This memo covers 12 crystals of space group Fm-3m that contain oxygen. Their maximum atomic spin moment, lattice parameter a and band gap were calculated with VASP using r2SCAN, and the results are tabulated below.

```
crystal    max. spin moment of an atom (μB)  a (Å)  band gap (eV)
Ba2ZnReO6                               0.8   8.12           0.00
Ba2HfRuO6                               1.4   8.16           0.00
La2TiCoO6                               2.7   7.82           0.00
Ca2CoWO6                                2.7   7.79           0.00
CoWPb2O6                                2.7   7.96           0.00
Sr2CoWO6                                2.7   7.91           0.00
Sr2RuSnO6                               1.4   8.02           0.00
Ba2TaRuO6                               0.8   8.12           0.00
Sr2FeWO6                                3.8   7.93           0.00
Sr2TiRuO6                               1.4   7.84           0.00
La2MnNiO6                               3.0   7.70           1.33
Ba2NiMoO6                               1.7   8.05           2.13
```

The data suggest that the maximum atomic spin moment is generally smaller for crystals with a larger lattice parameter a. This does not hold for every pair. Sr2FeWO6 has the larger lattice parameter a (7.93 Å against 7.79 Å for Ca2CoWO6), yet its maximum atomic spin moment is larger: 3.8 μB against 2.7 μB. Splitting the table, the 4 crystals that contain barium give a mean lattice parameter a of 8.11 Å and the others 7.87 Å. Ba2HfRuO6 shows the largest lattice parameter a in the table, at 8.16 Å, whilst La2MnNiO6 shows the smallest, at 7.70 Å.